### Maximum zone-centre phonon frequency without LO shift and density of crystals of two elements

The table lists maximum zone-centre phonon frequency without LO shift and density for 14 crystals of two elements, calculated with PBE+rVV10L in VASP 6.6.1.

| crystal | max. phonon at Γ, no LO shift (cm⁻¹) | density (g/cm³) |
|---|---|---|
| Mg2Ge (antifluorite) | 249.47 | 3.06 |
| LaHg (CsCl type) | 76.39 | 9.60 |
| HfN (rock salt) | 495.43 | 13.80 |
| ZrN (rock salt) | 485.99 | 7.25 |
| NiGe (CsCl type) | 143.36 | 8.38 |
| SnO (P4/nmm) | 443.89 | 6.26 |
| AlCu (P4/mmm) | 254.62 | 5.59 |
| WO3 (ReO3 type) | 569.22 | 6.86 |
| Mg2Sn (antifluorite) | 210.77 | 3.53 |
| CoSi2 (fluorite) | 336.04 | 5.00 |
| GaNi (CsCl type) | 205.73 | 8.69 |
| TiAl (P4/mmm) | 307.03 | 3.86 |
| LaZn (CsCl type) | 117.94 | 6.50 |
| TaAl (P4/mmm) | 300.83 | 10.32 |

The density ranges from 3.06 g/cm³ for Mg2Ge to 13.80 g/cm³ for HfN. The table shows no clear relation between density and maximum zone-centre phonon frequency without LO shift.